### Fluorine-doped crystals: distance to the site's neighbours, substitution energy and change in volume per atom

Below are 14 fluorine-doped crystals with their distance to the site's neighbours, substitution energy and change in volume per atom. All values come from SevenNet-0+D3(BJ) calculations run in SevenNet 0.13.0.

```
crystal      crystal structure                                                               defect  mean distance to neighbours (Å)  substitution energy (eV)  change in volume (%)
Ba3Sr3P4O16               C2/m                                            F-doped, cell of 26 atoms                            2.398                     2.035                   3.1
HfSn3O8                   C2/m                                            F-doped, cell of 24 atoms                            2.202                     0.481                   2.2
CaSeO4                  I4_1/a                                            F-doped, cell of 24 atoms                            2.238                    −0.934                   1.9
MgZn3O4                   P3m1                                            F-doped, cell of 32 atoms                            2.173                     0.409                   1.8
PbO2                      Pbcn                                            F-doped, cell of 24 atoms                            2.348                    −1.940                   1.5
NaTi2BiO6                 C2/m                                            F-doped, cell of 30 atoms                            2.121                    −0.266                   1.0
MgZnO2                    R-3m  F-doped, −1.5% biaxial strain in the (0001) plane, cell of 52 atoms                            2.238                     1.244                   0.9
La5YO9                      Cm                                            F-doped, cell of 30 atoms                            2.483                    −0.169                   0.8
La2O3                    P-3m1                                            F-doped, cell of 30 atoms                            2.498                    −0.182                   0.5
BaGeP2O8                  C2/m                                            F-doped, cell of 36 atoms                            1.635                     0.738                   0.3
ScTa2AlO8                 Imm2                                            F-doped, cell of 36 atoms                            2.182                    −0.251                   0.1
Y4ZnP4O                  P-43m                                            F-doped, cell of 40 atoms                            2.314                    −0.088                   0.1
LiNbO2                P6_3/mmc                                            F-doped, cell of 32 atoms                            2.195                     0.464                  −0.4
LaClO                   P4/nmm                                            F-doped, cell of 24 atoms                            3.430                    −1.107                  −1.1
```

The largest change in volume per atom in the table belongs to F-doped Ba3Sr3P4O16 (3.1 %), the smallest to F-doped LaClO (−1.1 %). The substitution energy varies without a clear pattern when the crystals are ordered by change in volume per atom. The 3 crystals that contain lanthanum have a mean change in volume per atom of 0.1 %, the others one of 1.1 %. The pure elements serve as the reservoir for added or removed atoms, and all defects are neutral.